Poisson's ratio, elastic constant C12 and formation energy for a set of crystals that contain sulfur

Calculated values of Poisson's ratio, elastic constant C12 and formation energy are reported here for 12 crystals that contain sulfur. All calculations used PET-MAD-S 1.6 as implemented in UPET.

```json
[
  {"crystal": "InBH4S", "structure": "F-43m", "Poisson's ratio": 0.48, "C12 (GPa)": 55.43, "formation energy (eV/atom)": 0.151},
  {"crystal": "V2SiAs2S2", "structure": "P-6m2", "Poisson's ratio": 0.32, "C12 (GPa)": 103.48, "formation energy (eV/atom)": -0.168},
  {"crystal": "CdSn3S4", "structure": "R-3m", "Poisson's ratio": 0.33, "C12 (GPa)": 46.28, "formation energy (eV/atom)": -0.499},
  {"crystal": "ZnHgSeS", "structure": "P3m1", "Poisson's ratio": 0.34, "C12 (GPa)": 44.99, "formation energy (eV/atom)": -0.552},
  {"crystal": "BeAg2GeS4", "structure": "I-4", "Poisson's ratio": 0.34, "C12 (GPa)": 55.25, "formation energy (eV/atom)": -0.566},
  {"crystal": "V2SeS", "structure": "P-6m2", "Poisson's ratio": 0.22, "C12 (GPa)": 74.55, "formation energy (eV/atom)": -0.793},
  {"crystal": "Zn3Cd5SeS7", "structure": "R3m", "Poisson's ratio": 0.36, "C12 (GPa)": 46.61, "formation energy (eV/atom)": -0.863},
  {"crystal": "BaNa4S2Cl2", "structure": "P4/mmm", "Poisson's ratio": 0.33, "C12 (GPa)": 16.56, "formation energy (eV/atom)": -1.729},
  {"crystal": "Hf4SeS7", "structure": "R3m", "Poisson's ratio": 0.23, "C12 (GPa)": 26.34, "formation energy (eV/atom)": -1.795},
  {"crystal": "Y3GaCdS7", "structure": "P6_3", "Poisson's ratio": 0.25, "C12 (GPa)": 29.77, "formation energy (eV/atom)": -1.803},
  {"crystal": "CaMgS2", "structure": "P4/mmm", "Poisson's ratio": 0.22, "C12 (GPa)": 43.34, "formation energy (eV/atom)": -2.024},
  {"crystal": "Ba3SeS2", "structure": "P-3m1", "Poisson's ratio": 0.25, "C12 (GPa)": 23.23, "formation energy (eV/atom)": -2.458}
]
```

A higher formation energy mostly goes with a higher elastic constant C12 in this table. CdSn3S4 and V2SeS do not follow this tendency. CdSn3S4 has the higher formation energy (-0.499 eV/atom against -0.793 eV/atom), but its elastic constant C12 is lower (46.28 GPa against 74.55 GPa). The comparison of BaNa4S2Cl2 with CaMgS2 runs against the tendency too: formation energy is -1.729 eV/atom for BaNa4S2Cl2 and -2.024 eV/atom for CaMgS2, so BaNa4S2Cl2 has the higher formation energy, but elastic constant C12 is 16.56 GPa for BaNa4S2Cl2 and 43.34 GPa for CaMgS2, which makes it lower for BaNa4S2Cl2.

Limitation: calculations like these say nothing about whether every crystal listed can be made. Several exist only on paper.